For 8 films with (010) faces that contain selenium, the mean nearest-neighbour distance and surface energy were calculated with SevenNet-0, using SevenNet 0.13.0, and are summarised in the table.

```
crystal,crystal structure,film,mean nearest-neighbour distance (Å),surface energy (J/m²)
Pb5Te3Se2(010),C2/m,12.6 Å,3.029,0.12
Ge6TeSe5(010),Cm,17.8 Å,2.601,0.21
Mg2SeS(010),Pmmn,5.3 Å,2.595,0.23
ZnCdSe2(010),Cm,10.3 Å,2.511,0.25
ZnGaAgSe3(010),Cm,6.0 Å,2.445,0.24
Cu2GeSe3(010),Cc,5.9 Å,2.392,0.25
Zn2SeS(010),Pmc2_1,13.7 Å,2.375,0.33
GaCuSeS(010),Cc,11.5 Å,2.306,0.36
```

At the ends of the range of the mean nearest-neighbour distance stand Pb5Te3Se2(010) (3.029 Å) and GaCuSeS(010) (2.306 Å). The surface energy and the mean nearest-neighbour distance tend to move in opposite directions, a higher surface energy usually being accompanied by a smaller mean nearest-neighbour distance. The tendency does not hold for ZnCdSe2(010) compared with ZnGaAgSe3(010). With surface energy values of 0.25 J/m² and 0.24 J/m², their mean nearest-neighbour distances are 2.511 Å and 2.445 Å, so the mean nearest-neighbour distance of ZnCdSe2(010) is larger.